## Formation energy and mean nearest-neighbour distance for crystals of space group P3m1 that contain nitrogen

The formation energy and mean nearest-neighbour distance given here for 10 crystals of space group P3m1 that contain nitrogen come from rev-vdW-DF2 calculations in VASP. Mean atomic mass is derived from composition and is not a calculated result.

```
crystal     formation energy (eV/atom)  mean atomic mass (u)  mean nearest-neighbour distance (Å)
InB5PN5                          -0.18                 22.49                               1.6635
GaB3P2N2                          0.12                 24.01                               1.7790
ScGaB2N4                         -0.33                 24.04                               1.7477
B2SbN3                           -0.01                 30.90                               1.7689
AlIn2B3N6                        -0.02                 31.09                               1.8450
Ga3B3As2N4                        0.20                 37.29                               1.9235
AlB3Sb2N2                         0.26                 41.37                               1.9915
GaB3Sb2N2                         0.29                 46.71                               1.9622
MnSnN2                            0.05                 50.42                               1.9297
AlTlPN                           -0.23                 69.09                               2.2024
```

- The mean nearest-neighbour distance mostly follows the mean atomic mass, being larger in crystals whose mean atomic mass is higher.
- The tendency fails for MnSnN2 compared with AlB3Sb2N2: mean atomic mass 50.42 u against 41.37 u, yet mean nearest-neighbour distance 1.9297 Å against 1.9915 Å, so its mean nearest-neighbour distance is smaller despite its higher mean atomic mass.
- AlTlPN has the largest mean nearest-neighbour distance in the table (2.2024 Å), InB5PN5 the smallest mean nearest-neighbour distance (1.6635 Å).